The table below lists the band gap and Poisson's ratio of 10 crystals of space group F-43m that contain germanium, all calculated with r2SCAN in the unnamed plane-wave code.

```
crystal,band gap (eV),Poisson's ratio
Si7Ge8Sn,0.7,0.2027
Mg4SiGeO8,4.8,0.2361
TiMnRhGe,0.4,0.2767
TiMnIrGe,0.5,0.2883
HfMnIrGe,0.5,0.3186
MnCoRhGe,0.0,0.3195
ZrMnIrGe,0.8,0.3202
FeCoRuGe,0.0,0.3330
MnCoIrGe,0.0,0.3357
SiGeO4,5.1,0.3584
```

As far as this table goes, Poisson's ratio and band gap appear unrelated. No simple trend in band gap appears down the group: TiMnIrGe 0.5 eV, ZrMnIrGe 0.8 eV, HfMnIrGe 0.5 eV. Splitting the table helps: the 3 entries that contain silicon average 3.5 eV in band gap, the remaining ones 0.3 eV.